Each of the 13 films that contain tungsten in the table has been treated with MACE-MPA-0 in MACE 0.3.16, and the surface energy and mean nearest-neighbour distance given there are the results of these calculations.

```
crystal        crystal structure    film  surface energy (J/m²)  mean nearest-neighbour distance (Å)
Ta2Co9W(0001)               R-3m  18.4 Å                   2.56                                2.500
W6C5(110)                   C2/m   8.7 Å                   2.52                                2.061
W5Mo2(100)                  Fmmm   7.9 Å                   3.81                                2.684
WMo2(010)                   Fmmm  11.2 Å                   2.94                                2.705
WP2(010)                  Cmc2_1  11.2 Å                   1.21                                2.280
WN(11-20)                WC type  11.5 Å                   2.25                                2.116
WSi2(101)                 I4/mmm   9.0 Å                   2.27                                2.547
BaWO4(001)                I4_1/a  12.9 Å                   0.41                                1.982
W3Mo(0001)                  R-3m   3.7 Å                   3.29                                2.478
NbW2(010)                   Fmmm   6.8 Å                   2.92                                2.740
NbWMo(100)                  Fmm2   7.9 Å                   3.18                                2.650
W2Mo(001)                 I4/mmm   4.7 Å                   4.00                                2.656
WMoN2(100)                  Imm2   5.7 Å                   2.04                                2.054
```

Within this set, NbW2(010) shows the largest mean nearest-neighbour distance and BaWO4(001) the smallest. A larger mean nearest-neighbour distance generally goes along with a higher surface energy in this table. A comparison of NbW2(010) with W3Mo(0001) runs the other way. With 2.740 Å against 2.478 Å, the mean nearest-neighbour distance of NbW2(010) is larger, while its surface energy, 2.92 J/m² against 3.29 J/m², is lower.